Calculations with rev-vdW-DF2, carried out in VASP, provide the minimum direct gap and effective hole mass of the 11 crystals of space group Cm that contain sulfur listed below.

| crystal | minimum direct gap (eV) | hole mass (mₑ) |
|---|---|---|
| Ga8Te2Se3S3 | 0.693 | 0.277 |
| Mo4Te4Se3S | 0.972 | 1.816 |
| W4TeSe4S3 | 1.190 | 0.932 |
| Al8Te2Se3S3 | 1.214 | 0.644 |
| In2SeS | 1.223 | 0.304 |
| W4Se7S | 1.325 | 0.879 |
| Mo2SeS3 | 1.451 | 0.818 |
| Ga2SeS | 1.503 | 0.337 |
| WMoSeS3 | 1.524 | 0.790 |
| ZnPbS2 | 1.670 | 0.446 |
| Al2SeS | 2.312 | 0.470 |

At 1.816 mₑ, the effective hole mass of Mo4Te4Se3S is the largest in this set. That of Ga8Te2Se3S3, at 0.277 mₑ, is the smallest. The values of effective hole mass do not follow those of minimum direct gap in any recognizable pattern here. Substituting one element by its heavier group neighbours lowers the effective hole mass step by step (Al2SeS 0.470 mₑ, Ga2SeS 0.337 mₑ, In2SeS 0.304 mₑ).